Degree of spin polarisation near the Fermi level and density of states near the Fermi level across crystals that contain iron

The table lists 11 crystals that contain iron with their degree of spin polarisation near the Fermi level and density of states near the Fermi level. I calculated all values with PBEsol in FLEUR. The geometries come from an earlier relaxation with PBE.

| crystal | degree of spin polarisation (%) | DOS within 0.2 eV of the Fermi level (states/eV per atom) |
|---|---|---|
| FeNi6 (C2/m) | 73 | 1.29 |
| FeCo2Ni2 (I4/mmm) | 69 | 1.14 |
| Fe3Ni5Pt2 (C2/m) | 67 | 1.14 |
| FeNi6Pt (P4/mmm) | 66 | 1.27 |
| Fe3Ni5 (Pmm2) | 64 | 1.01 |
| FeCo9 (P-6m2) | 60 | 0.95 |
| GaFe3C (Pm-3m) | 58 | 0.87 |
| FeB (Cmcm) | 44 | 0.78 |
| FeCoB (Fmmm) | 23 | 0.78 |
| MnFePd5Pt (Pmmm) | 10 | 0.77 |
| FeCuRe2 (Pmm2) | 5 | 0.77 |

Where the degree of spin polarisation near the Fermi level is higher, the density of states near the Fermi level is usually higher too. FeCo2Ni2 and FeNi6Pt do not fit the tendency. With 69 % against 66 %, FeCo2Ni2 has the higher degree of spin polarisation near the Fermi level, while its density of states near the Fermi level of 1.14 states/eV per atom is lower than the 1.27 states/eV per atom of FeNi6Pt. The 5 crystals that contain nickel have a mean density of states near the Fermi level of 1.17 states/eV per atom. The others average 0.82 states/eV per atom.